# Change in volume per atom, substitution energy and density of states near the Fermi level of tellurium-doped crystals

This table gives change in volume per atom, substitution energy and density of states near the Fermi level for 7 tellurium-doped crystals, all values calculated with rVV10 in the unnamed plane-wave code.

```
crystal	crystal structure	defect	change in volume (%)	substitution energy (eV)	DOS within 0.4 eV of the Fermi level (states/eV per atom)
Sb8Se3	R-3m	Te-doped, cell of 33 atoms	1.08	0.2	0.181
Hf2TiTaSe8	C2/m	Te-doped, cell of 36 atoms	1.15	0.8	0.401
TaSe2	P6_3/mmc	Te-doped, cell of 36 atoms	0.96	0.8	0.576
TaPt3Se4S4	P3m1	Te-doped, cell of 36 atoms	1.45	1.1	0.275
CrCuBr4	P2/m	Te-doped, cell of 24 atoms	1.73	1.4	0.491
ReW3SeS7	P3m1	Te-doped, cell of 36 atoms	2.04	1.6	0.227
TiSe2	CdI2 type	Te-doped, cell of 27 atoms	3.57	3.8	0.382
```

Of the crystals listed, Te-doped TaSe2 has the highest density of states near the Fermi level (0.576 states/eV per atom) and Te-doped Sb8Se3 the lowest density of states near the Fermi level (0.181 states/eV per atom). The density of states near the Fermi level of these crystals shows no clear dependence on their change in volume per atom. Each defect is neutral, and its energy assumes that atoms are exchanged with the pure elements.